Runs with MACE-MPA-0+D3(BJ) in MACE give the bulk modulus and longitudinal speed of sound of 18 crystals that contain oxygen shown below.

| crystal | bulk modulus (GPa) | longitudinal speed of sound (km/s) |
|---|---|---|
| Hf4Ti2SiGeO16 (P-4m2) | 213 | 6.64 |
| ZnO (rock salt) | 195 | 6.57 |
| ZnAlGaO4 (Imma) | 187 | 7.52 |
| YScAl2O6 (R3) | 180 | 8.20 |
| Mg4ZnO5 (C2/m) | 162 | 8.49 |
| YNbO4 (P2/c) | 151 | 6.56 |
| LaYTa2O8 (C2) | 148 | 5.58 |
| NbBiO4 (P2/c) | 144 | 5.33 |
| Ba3ZrSn2O9 (Cmmm) | 143 | 6.20 |
| Mg3ZnSiGeO8 (P3m1) | 114 | 6.57 |
| HfTi2Pb3O9 (Cm) | 99 | 4.01 |
| SrCaLi8B4O12 (P2/m) | 81 | 6.96 |
| NbAsO4 (P-1) | 50 | 4.67 |
| NaAgO (P4/mmm) | 48 | 4.19 |
| Cs2MgS2O6 (R-3m) | 45 | 4.33 |
| GePbN2O (Cm) | 43 | 3.23 |
| Cs2HgS2O6 (R-3m) | 37 | 3.04 |
| SnSiO4 (I-4) | 25 | 3.71 |

Crystals with a higher bulk modulus tend to have a higher longitudinal speed of sound as well. Exceptions exist, among them LaYTa2O8 and SrCaLi8B4O12. The bulk modulus of LaYTa2O8 is higher (148 GPa versus 81 GPa), while its longitudinal speed of sound is lower (5.58 km/s versus 6.96 km/s). Calculations like these leave open whether each crystal can actually be made. Some are purely hypothetical.